Each row of the table below is one of 12 films that contain selenium. The columns give the electron affinity, minimum direct gap and ionisation energy, which we calculated with HSE06 in the unnamed plane-wave code. Before these calculations, the crystal structures had been relaxed with PBEsol.

| crystal | crystal structure | film | electron affinity (eV) | minimum direct gap (eV) | ionisation energy (eV) |
|---|---|---|---|---|---|
| CdPbSeS(11-20) | R3m | 6.3 Å | 3.44 | 2.47 | 5.80 |
| Ga2HgSe2(010) | C2/m | 9.3 Å | 3.87 | 1.44 | 5.22 |
| NaAuSe(11-20) | P6_3/mmc | 8.8 Å | 2.85 | 3.10 | 5.82 |
| ZnHgSeS(11-20) | P3m1 | 10.1 Å | 4.11 | 1.93 | 6.05 |
| Cd5TeSeS3(11-20) | R3m | 8.5 Å | 3.88 | 2.27 | 6.15 |
| MgZn4Se4S(11-20) | R3m | 6.0 Å | 3.24 | 3.21 | 6.37 |
| Hg2TeSe(11-20) | P3m1 | 6.7 Å | 3.99 | 1.75 | 5.73 |
| ZnHgTeSe(11-20) | R3m | 4.3 Å | 3.44 | 2.41 | 5.85 |
| Cs2NbCuSe4(100) | Fddd | 5.7 Å | 3.14 | 1.23 | 4.36 |
| Cd4Se3S(010) | Cm | 10.6 Å | 3.98 | 2.42 | 6.40 |
| Hg3SeS2(010) | Cm | 6.3 Å | 4.30 | 1.63 | 5.93 |
| MgZnSe2(11-20) | R3m | 8.2 Å | 3.29 | 3.32 | 6.61 |

Looking down the ionisation energy column, we found the largest value for MgZnSe2(11-20) (6.61 eV) and the smallest for Cs2NbCuSe4(100) (4.36 eV). The minimum direct gap and the ionisation energy tended to move together. Crystals whose minimum direct gap was larger mostly had an ionisation energy that was higher.

The trend did not hold for every pair. CdPbSeS(11-20) had the larger minimum direct gap (2.47 eV against 1.93 eV), yet its ionisation energy (5.80 eV) was lower than that of ZnHgSeS(11-20) (6.05 eV). Among the crystals, 4 contain zinc. Their mean ionisation energy was 6.22 eV, while the others had a mean ionisation energy of 5.68 eV.